Below are 11 crystals of two elements with their elastic constant C44, density of states near the Fermi level and Young's modulus, calculated with LDA using GPAW. Mean atomic masses were taken from the formulas rather than calculated.

| crystal | mean atomic mass (u) | C44 (GPa) | DOS within 0.2 eV of the Fermi level (states/eV per atom) | Young's modulus (GPa) |
|---|---|---|---|---|
| W2Mo (I4/mmm) | 154.5 | 136 | 0.5 | 385.8 |
| HfCo (CsCl type) | 118.7 | 53 | 1.0 | 140.4 |
| GaTe (rock salt) | 98.7 | 18 | 0.4 | 66.7 |
| GaRu (CsCl type) | 85.4 | 128 | 0.8 | 279.9 |
| Al2Pt (antifluorite) | 83.0 | 48 | 0.4 | 117.2 |
| Ni3Ru (Cu3Au type) | 69.3 | 161 | 1.7 | 309.2 |
| FeNi3 (Cu3Au type) | 58.0 | 159 | 0.8 | 303.1 |
| Li3Au (Fm-3m) | 54.4 | 30 | 0.3 | 31.0 |
| Co2P (antifluorite) | 49.6 | 101 | 0.5 | 321.4 |
| CoSi2 (fluorite) | 38.4 | 96 | 0.3 | 201.8 |
| Si3C (R-3m) | 24.1 | 9 | 0.3 | 97.9 |

By Young's modulus, W2Mo comes out on top with 385.8 GPa and Li3Au at the bottom with 31.0 GPa. On the whole, the elastic constant C44 and the Young's modulus rise together, though not in every case.

Ni3Ru and W2Mo are an exception. Ni3Ru has a higher elastic constant C44 than W2Mo (161 GPa and 136 GPa), but a lower Young's modulus (309.2 GPa and 385.8 GPa). FeNi3 and Co2P break the pattern too. With 159 GPa, FeNi3 has the higher elastic constant C44 of the two, while Co2P has 101 GPa. Even so, FeNi3 has the lower Young's modulus: 303.1 GPa, compared with 321.4 GPa for Co2P.